## Point defects in crystals that contain aluminium: defect formation energy, outward shift of the neighbours and maximum shift of a host atom

We ran MACE-MPA-0 calculations in MACE on 11 point defects in crystals that contain aluminium, and what you see in the table are the resulting defect formation energy, outward shift of the neighbours and maximum shift of a host atom.

\begin{tabular}{lrrrrr}
\hline
crystal & crystal structure & defect & defect formation energy (eV) & mean outward shift of neighbours (Å) & max. shift of a host atom (Å) \\
\hline
AlGaB4N6 & Cm & N vacancy (site 4 of 6), cell of 35 atoms & 4.13 & 0.2 & 0.601 \\
Al5As2P3 & R3m & Al vacancy (site 3 of 5), cell of 29 atoms & 3.61 & -0.3 & 0.592 \\
AlGa4As5 & Cm & As vacancy (site 5 of 5), cell of 29 atoms & 2.81 & -0.4 & 0.447 \\
AlIn2As3 & I-4m2 & In vacancy, cell of 29 atoms & 2.15 & -0.3 & 0.390 \\
ScAlN2 & P-4m2 & Sc vacancy, cell of 31 atoms & 7.60 & 0.2 & 0.278 \\
ScAl7N8 & Pm & Sc-on-Al antisite (site 4 of 7), cell of 32 atoms & 0.04 & 0.1 & 0.136 \\
AlW3Mo2N6 & Cm & N vacancy (next to 1 Al, 1 Mo and 4 W), cell of 35 atoms & 1.43 & 0.0 & 0.098 \\
Al2CoRh & P4/mmm & Al vacancy, cell of 31 atoms & 3.02 & 0.0 & 0.071 \\
V3Al2WC2 & P3m1 & W-on-Al antisite (next to 6 Al and 6 V), cell of 32 atoms & 0.95 & 0.0 & 0.038 \\
LaAlGe & I4\_1md & Al-on-Ge antisite, cell of 30 atoms & 0.61 & 0.0 & 0.028 \\
GaAlP2 & R3m & Al-on-Ga antisite, cell of 28 atoms & -0.41 & 0.0 & 0.010 \\
\hline
\end{tabular}

Among these crystals, the Sc vacancy in ScAlN2 has the highest defect formation energy, 7.60 eV, while the Al-on-Ga antisite in GaAlP2 has the lowest, -0.41 eV. So defect formation energy and maximum shift of a host atom tend to rise together, and a higher defect formation energy generally means a larger maximum shift of a host atom. Against the trend, the Sc vacancy in ScAlN2 has a higher defect formation energy than the Al vacancy in Al5As2P3, 7.60 eV against 3.61 eV, and a maximum shift of a host atom that is smaller, 0.278 Å against 0.592 Å. The defects are neutral, and their energies are for atoms exchanged with the pure elements.